In this exercise we look at 7 crystals of space group R-3m that contain arsenic. Their Young's modulus, Poisson's ratio, elastic constant C33 and maximum zone-centre phonon frequency without LO shift were calculated with PET-OMAD-S, using UPET, and are listed in the table.

\begin{tabular}{lrrrr}
\hline
crystal & Young's modulus (GPa) & Poisson's ratio & C33 (GPa) & max. phonon at Γ, no LO shift (cm⁻¹) \\
\hline
Ta2Nb3As5 & 125.55 & 0.3625 & 189.1 & 284.90 \\
AlIn4Sb4As & 50.67 & 0.3473 & 70.6 & 178.38 \\
Ga6As & 55.49 & 0.2880 & 66.9 & 275.48 \\
K3Cu3As2 & 34.84 & 0.2819 & 53.8 & 290.62 \\
Hf2AsC & 251.32 & 0.2528 & 289.6 & 521.90 \\
Ca2AsI & 47.95 & 0.2319 & 45.4 & 220.12 \\
As & 88.46 & 0.2212 & 58.8 & 231.87 \\
\hline
\end{tabular}

Of all the crystals listed, Hf2AsC has the highest elastic constant C33 (289.6 GPa) and Ca2AsI the lowest (45.4 GPa). A higher Young's modulus mostly goes with a higher elastic constant C33 in this table. The tendency does not hold for As and AlIn4Sb4As: As has the higher Young's modulus, 88.46 GPa against 50.67 GPa, but a lower elastic constant C33, 58.8 GPa against 70.6 GPa.